The table lists the density of states near the Fermi level, maximum atomic spin moment and degree of spin polarisation near the Fermi level of 6 crystals of four elements. The values were calculated with RPBE in GPAW 26.7.0. The crystal structures had been relaxed with PBEsol before these calculations. Unlike the other values, the mean atomic mass follows directly from the formula. Whether all of these crystals can be made is not shown by such calculations. Some of them exist only on paper.

| crystal | structure | mean atomic mass (u) | DOS within 0.2 eV of the Fermi level (states/eV per atom) | max. spin moment of an atom (μB) | degree of spin polarisation (%) |
|---|---|---|---|---|---|
| MgFeCuMo | P4mm | 59.9 | 0.6 | 2.44 | 31.66 |
| Rb2MnAgF6 | Fm-3m | 44.8 | 0.2 | 3.72 | 100.00 |
| Al5CoNi2Ru | Pmm2 | 45.8 | 0.7 | 1.08 | 16.66 |
| ZrVCN | P3m1 | 42.0 | 0.8 | 0.20 | 6.79 |
| Al5Ni2AgRu | Pmm2 | 51.2 | 0.6 | 0.52 | 17.24 |
| MnCu2SnTe4 | I-42m | 101.4 | 0.3 | 3.88 | 0.66 |

- The maximum atomic spin moment ranges from 0.20 μB for ZrVCN to 3.88 μB for MnCu2SnTe4.
- Crystals with a larger maximum atomic spin moment mostly have a lower density of states near the Fermi level.
- Al5CoNi2Ru and Al5Ni2AgRu are an exception. Al5CoNi2Ru has the larger maximum atomic spin moment (1.08 μB against 0.52 μB). Yet its density of states near the Fermi level is higher, at 0.7 states/eV per atom against 0.6 states/eV per atom.